The table lists the density, Fermi velocity and mean nearest-neighbour distance of 10 crystals of space group R3m. All values were calculated with PBEsol in GPAW 26.7.0.

```
crystal  density (g/cm³)  mean Fermi velocity (×10⁵ m/s)  mean nearest-neighbour distance (Å)
TaGaGeC            8.491                            4.42                                 2.10
CoPtSeO           10.656                            2.83                                 2.05
Hf2GeSn           10.431                            4.34                                 2.75
TaMoSiC            9.880                            3.85                                 2.26
BSbN2              6.372                            4.95                                 1.73
SiSn2Pb            6.117                            6.07                                 2.67
CdCoSe2            5.999                            2.67                                 2.40
AlAgAu            11.112                           10.51                                 2.67
TiRuCN             7.373                            2.34                                 2.01
GaCuTe2            5.986                            4.30                                 2.55
```

The largest value of the density is 11.112 g/cm³, for AlAgAu. The smallest is 5.986 g/cm³, for GaCuTe2. The Fermi velocity varies without a clear pattern as the density changes. For SiSn2Pb, the density is 6.117 g/cm³ and the Fermi velocity is 6.07 ×10⁵ m/s. For CdCoSe2, they are 5.999 g/cm³ and 2.67 ×10⁵ m/s. So the density matches closely, but the Fermi velocity clearly differs.